Notes on crystals of three elements: minimum direct gaps

We look at 8 crystals of three elements in this table. The minimum direct gaps were calculated with PBEsol0, using the unnamed code. Before these calculations, the structures had been relaxed with PBE. No calculation is behind the mean atomic mass. You can read it off the formula.

```
crystal  structure  mean atomic mass (u)  minimum direct gap (eV)
WMoO6         P4mm                    47                      1.9
Sc4AlN5       C2/m                    28                      3.1
Li2TiF6   P4_2/mnm                    20                      7.4
Sc4InN5       C2/m                    36                      3.0
Sc3InN4       Pmm2                    38                      3.0
NaReO4      I4_1/a                    46                      5.9
KBiTe2        R-3m                   126                      2.3
In2MoO6   P4_2/mnm                    47                      2.9
```

Crystals with a higher mean atomic mass tend to have a smaller minimum direct gap. Compare NaReO4 with Sc4InN5. The mean atomic mass is 46 u for NaReO4 and 36 u for Sc4InN5. By the tendency, you would expect the opposite of what we find: the minimum direct gap of NaReO4 is larger, 5.9 eV against 3.0 eV. Of all crystals here, Li2TiF6 has the largest minimum direct gap: 7.4 eV. WMoO6 has the smallest minimum direct gap: 1.9 eV.